**Antimony-doped crystals: distance to the site's neighbours and change in volume per atom**

Using GPAW and the PBE method, we computed the distance to the site's neighbours and change in volume per atom for 8 antimony-doped crystals, and the table gathers them in one place.

```
crystal  crystal structure                      defect  mean distance to neighbours (Å)  change in volume (%)
Te5Se                   P2  Sb-doped, cell of 24 atoms                            2.918                 -0.90
FeTe2                 Pnnm  Sb-doped, cell of 24 atoms                            2.583                 -0.31
SnSe             rock salt  Sb-doped, cell of 32 atoms                            2.991                  0.29
GaAs           zinc blende  Sb-doped, cell of 32 atoms                            2.631                  1.45
SiGe                 P-3m1  Sb-doped, cell of 36 atoms                            2.636                  1.77
Ge                P4_32_12  Sb-doped, cell of 24 atoms                            2.725                  2.10
SiGe3                  R3m  Sb-doped, cell of 28 atoms                            2.670                  2.79
BaSi2               P4_132  Sb-doped, cell of 24 atoms                            2.751                  3.13
```

- The change in volume per atom ranges from -0.90 % for Sb-doped Te5Se up to 3.13 % for Sb-doped BaSi2.
- Among these crystals, no consistent link between the change in volume per atom and the distance to the site's neighbours stands out.
- If we separate the 3 crystals that contain silicon from the rest, the mean change in volume per atom comes to 2.56 % for that group and 0.53 % for the others.